## Crystals of space group P6_3/mmc: Poisson's ratio and elastic constant C12

Here are Poisson's ratio and elastic constant C12 for 18 crystals of space group P6_3/mmc. The calculations used PBEsol and were carried out in VASP.

```
crystal    Poisson's ratio  C12 (GPa)
ZrOs2                0.349     225.25
TiC                  0.333     217.91
WN2                  0.240     197.69
Pd                   0.396     191.28
CaMoN2               0.222     153.43
TaB2                 0.179     131.53
GaAgO2               0.357      90.31
AlAgO2               0.333      86.02
MgHfSi               0.278      85.99
Hf2InN               0.247      82.21
CaAuSb               0.292      79.60
InAgO2               0.382      72.53
V2SnC                0.265      60.31
RbO                  0.312      44.12
SrAl2P2              0.229      37.61
Sn                   0.276      29.48
K3Mo2ClO7            0.327      18.76
CsNa2                0.259       3.03
```

Sorting by elastic constant C12 gives no clear order in Poisson's ratio.